**Calculation of mean nearest-neighbour distance and density of states near the Fermi level for crystals of space group P6/mmm**

The mean nearest-neighbour distance and density of states near the Fermi level of 9 crystals of space group P6/mmm were obtained from PBEsol calculations performed with Quantum ESPRESSO 7.5 and are collected in the table.

| crystal | mean nearest-neighbour distance (Å) | DOS within 0.2 eV of the Fermi level (states/eV per atom) |
|---|---|---|
| NbGa2 | 2.63 | 0.509 |
| YIr3B2 | 2.36 | 0.309 |
| Li2Pd | 2.50 | 0.238 |
| Hg2Pb | 3.08 | 0.340 |
| LaMg3Si2 | 2.84 | 0.492 |
| TaGa2 | 2.63 | 0.489 |
| SrCu5 | 2.56 | 0.498 |
| RhPb | 2.77 | 0.356 |
| VGa2 | 2.53 | 0.700 |

From the values obtained, no clear connection between the density of states near the Fermi level and the mean nearest-neighbour distance is found. Among the crystals listed, the density of states near the Fermi level is highest for VGa2, at 0.700 states/eV per atom, and lowest for Li2Pd, at 0.238 states/eV per atom.